Calculations with PBE in VASP 6.6.1 give the mean nearest-neighbour distance and elastic constant C13 of the 6 crystals of space group P6_3/mmc that contain phosphorus shown in the table.

| crystal | mean nearest-neighbour distance (Å) | C13 (GPa) |
|---|---|---|
| Li3P | 2.473 | 4.18 |
| MgGa2P2 | 2.492 | 32.93 |
| CaGa2P2 | 2.544 | 30.42 |
| SrGa2P2 | 2.590 | 29.07 |
| Na3P | 2.888 | 6.61 |
| K3P | 3.322 | 5.08 |

The mean nearest-neighbour distance ranges from 2.473 Å for Li3P to 3.322 Å for K3P. Knowing the mean nearest-neighbour distance of a crystal in this table says little about its elastic constant C13. With mean nearest-neighbour distance values of 2.473 Å and 2.492 Å, Li3P and MgGa2P2 are almost equal in this respect. Their elastic constants C13, 4.18 GPa and 32.93 GPa, differ clearly. Consider MgGa2P2 2.492 Å, CaGa2P2 2.544 Å, SrGa2P2 2.590 Å. Only one element is exchanged, each time for the next one down the group, and the mean nearest-neighbour distance rises every time.